# The Fermi velocity, density of states near the Fermi level and formation energy of crystals that contain tantalum

We look at the Fermi velocity, density of states near the Fermi level and formation energy of 7 crystals that contain tantalum. The numbers are calculated, not measured. The method is r2SCAN, and the program is VASP 6.6.1. Note the difference in origin: the mean atomic mass is set by the formula, while the other values are calculated.

| crystal | mean Fermi velocity (×10⁵ m/s) | DOS within 0.2 eV of the Fermi level (states/eV per atom) | mean atomic mass (u) | formation energy (eV/atom) |
|---|---|---|---|---|
| TaMo2 (CdI2 type) | 7.3 | 0.49 | 124.3 | -0.1114 |
| TaWCN (R3m) | 7.1 | 0.29 | 97.7 | -0.4071 |
| TaAg (Cmmm) | 6.0 | 0.63 | 144.4 | 0.3841 |
| TaNb3 (Fm-3m) | 5.5 | 1.41 | 114.9 | -0.0012 |
| TaRu3 (Cu3Au type) | 5.1 | 1.06 | 121.0 | -0.1973 |
| TaAlCo2 (Heusler) | 4.9 | 0.21 | 81.4 | -0.5227 |
| TaV (P-3m1) | 2.5 | 1.48 | 115.9 | 0.3746 |

The formation energy and the density of states near the Fermi level tend to go together. A higher formation energy mostly comes with a higher density of states near the Fermi level. An exception appears with TaAg and TaNb3. Of the two, TaAg has the higher formation energy: 0.3841 eV/atom versus -0.0012 eV/atom. Its density of states near the Fermi level, however, is lower: 0.63 states/eV per atom versus 1.41 states/eV per atom. TaV has the highest density of states near the Fermi level here, 1.48 states/eV per atom. TaAlCo2 has the lowest, 0.21 states/eV per atom.